I ran PET-MAD-S 1.6 calculations in UPET for 12 films that contain carbon, and the table below gives the surface energy and mean nearest-neighbour distance that came out of them.

\begin{tabular}{lrrrr}
\hline
crystal & crystal structure & film & surface energy (J/m²) & mean nearest-neighbour distance (Å) \\
\hline
Ta3CN2(010) & Amm2 & 13.7 Å & 3.1 & 2.064 \\
InC(0001) & P6\_3/mmc & 5.0 Å & 0.6 & 2.219 \\
TaWC2(010) & C2/m & 7.8 Å & 3.0 & 2.106 \\
TiNbCN(010) & C2/m & 4.6 Å & 3.4 & 2.106 \\
TaSiC2(11-20) & R3m & 6.4 Å & 2.3 & 1.883 \\
SiGe2C(11-20) & P3m1 & 5.4 Å & 1.0 & 2.046 \\
Ti5C2N3(100) & C2/m & 13.4 Å & 2.1 & 2.052 \\
Ta2VC3(010) & Immm & 6.5 Å & 1.6 & 2.111 \\
Ti2CN(100) & Pmmn & 6.0 Å & 3.4 & 1.985 \\
NbSiC2(10-10) & P6\_3mc & 13.7 Å & 1.7 & 1.921 \\
SnC(001) & Pnnm & 3.5 Å & 0.5 & 1.765 \\
LiC(010) & Immm & 9.6 Å & 0.9 & 1.709 \\
\hline
\end{tabular}

Among the crystals that contain nitrogen, of which there are 4, the mean surface energy comes to 3.0 J/m². The other crystals have a mean of 1.4 J/m². The surface energy and the mean nearest-neighbour distance do not seem to be connected in any obvious way here.